Data on crystals of space group P31m: estimated Vickers hardness and elastic constant C11

Each of the 11 crystals of space group P31m below appears with its estimated Vickers hardness and elastic constant C11, computed with PBEsol in the unnamed plane-wave code.

| crystal | estimated Vickers hardness (GPa) | C11 (GPa) |
|---|---|---|
| GaIn5As6 | 4 | 96 |
| AlGa2In3As6 | 5 | 104 |
| GaIn5P6 | 5 | 119 |
| AlGa2In3P6 | 6 | 127 |
| Si2GeSn | 7 | 139 |
| In6AsN5 | 7 | 179 |
| AlIn5N6 | 9 | 235 |
| Ga6AsN5 | 13 | 277 |
| Ga6PN5 | 14 | 291 |
| Al2Ga3InN6 | 15 | 329 |
| Al5GaN6 | 18 | 372 |

Where the estimated Vickers hardness is higher, the elastic constant C11 is in most cases higher too. At 372 GPa, the elastic constant C11 of Al5GaN6 is the highest in the table, while GaIn5As6 has the lowest, 96 GPa.